All values in the table come from r2SCAN+D3(BJ) calculations in VASP, and they cover the mean nearest-neighbour distance, energy above the bulk and band gap of 8 sheets that contain silicon.

| crystal | form | mean nearest-neighbour distance (Å) | energy above the bulk (J/m²) | band gap (eV) |
|---|---|---|---|---|
| ScSiTe3 | single layer | 2.557 | 0.3 | 0.9 |
| InSiTe3 | 2 layers | 2.568 | 0.3 | 0.9 |
| SiP | 2 layers | 2.257 | 0.3 | 1.8 |
| SiS2 | 3 layers | 2.145 | 0.3 | 2.0 |
| SiSeS | 3 layers | 2.367 | 0.3 | 0.6 |
| Zn3SiSe | 3 layers | 2.435 | 0.4 | 0.0 |
| Si3GeC2O4 | single layer | 1.718 | 0.4 | 2.8 |
| ZrSiTe | 2 layers | 2.777 | 0.5 | 0.0 |

Crystals with a larger mean nearest-neighbour distance mostly have a smaller band gap, though not in every case. Compare InSiTe3 with Zn3SiSe. The mean nearest-neighbour distance of InSiTe3 is larger (2.568 Å against 2.435 Å), and still its band gap of 0.9 eV is larger than that of Zn3SiSe, which is 0.0 eV.